Calculated lattice parameter b, mean nearest-neighbour distance and lattice parameter c are tabulated for 8 crystals of space group Pna2_1. Calculations were done with LDA in CP2K 2026.2.

```
crystal	b (Å)	mean nearest-neighbour distance (Å)	c (Å)
MgSiN2	6.425	1.8153	4.98
CdSiN2	6.632	1.8586	5.23
ZnGeN2	6.341	1.8757	5.14
MgGeN2	6.563	1.8928	5.14
MgSnN2	6.827	2.0457	5.44
MgSiP2	7.985	2.2965	6.30
MgSiAs2	8.251	2.3950	6.55
MgSiSb2	8.855	2.6080	7.15
```

A tendency is seen: as the mean nearest-neighbour distance rises, the lattice parameter c mostly rises with it. The trend is not followed by MgGeN2 and CdSiN2. The mean nearest-neighbour distance of MgGeN2 is larger (1.8928 Å, against 1.8586 Å for CdSiN2), while the lattice parameter c of MgGeN2, at 5.14 Å, is smaller than the 5.23 Å of CdSiN2. MgSiSb2 has the largest mean nearest-neighbour distance in the table, at 2.6080 Å. MgSiN2 has the smallest, at 1.8153 Å.